We calculated the density and mean nearest-neighbour distance for 11 crystals of space group C2/m and collected the results in the table below. The method was LDA, and the program was SIESTA. The column with the mean atomic mass was taken from the formulas, not from the calculations.

```
crystal     mean atomic mass (u)  density (g/cm³)  mean nearest-neighbour distance (Å)
Ta5MoC6                    89.40             13.9                                2.194
HfPtTe4                   147.33              9.1                                2.755
Pb2SeS                    131.36              8.2                                2.969
SnPb4Te3S2                139.44              7.9                                2.977
Zr5SiN6                    47.35              7.1                                2.112
Te                        127.60              6.7                                3.155
Ti4Pb2O9F2                 46.34              6.4                                1.973
TaNbO5                     50.55              6.2                                1.917
TiO                        31.93              5.2                                2.004
Si3CO8                     18.69              4.2                                1.655
Al2O3                      20.39              3.7                                1.774
```

The highest density in the table belonged to Ta5MoC6, with 13.9 g/cm³, and the lowest to Al2O3, with 3.7 g/cm³. When we sorted the crystals by density, the mean atomic mass mostly rose along with it: where the density was higher, the mean atomic mass was usually higher too. The trend breaks for Ta5MoC6 and SnPb4Te3S2. Although the density of Ta5MoC6 is higher (13.9 g/cm³, compared with 7.9 g/cm³ for SnPb4Te3S2), the mean atomic mass of Ta5MoC6 is lower (89.40 u, compared with 139.44 u). We found that SnPb4Te3S2 had both the heavier atoms and the lower density. The extra room its atoms took up accounted for this: the volume per atom was 29.38 Å³, compared with 10.67 Å³ for Ta5MoC6. Dividing mean atomic mass by volume per atom gives density, so the volume difference decided the result. We split the table into two groups. The 5 crystals that contain oxygen had a mean density of 5.1 g/cm³, and the rest had a mean of 8.8 g/cm³.